Here we have 9 crystals with the rock-salt structure that contain nitrogen, and the table gives their Debye temperature and heat capacity at 300 K as we calculate them with PET-OMAD-S in UPET 0.3.1.

```
crystal  elastic Debye temperature (K)  isobaric heat capacity at 300 K (J/(K·mol of atoms))
AlN                             1189.6                                                 16.37
TiN                              862.5                                                 18.46
ScN                              891.4                                                 18.92
HfN                              495.1                                                 19.69
ZrN                              618.7                                                 19.85
GaN                              715.3                                                 20.48
YN                               609.4                                                 21.10
InN                              487.1                                                 21.86
LuN                              474.7                                                 21.93
```

Of all these crystals, LuN shows the lowest Debye temperature at 474.7 K, while AlN reaches 1189.6 K, the highest Debye temperature here. When the heat capacity at 300 K goes up, the Debye temperature mostly goes down.

GaN breaks this: its heat capacity at 300 K is 20.48 J/(K·mol of atoms) against 19.69 J/(K·mol of atoms) for HfN, so it has the higher heat capacity at 300 K, yet its Debye temperature of 715.3 K is higher than the 495.1 K of HfN. AlN 1189.6 K, GaN 715.3 K, InN 487.1 K: we swap one element for the next one down its group, and the Debye temperature goes down at every step.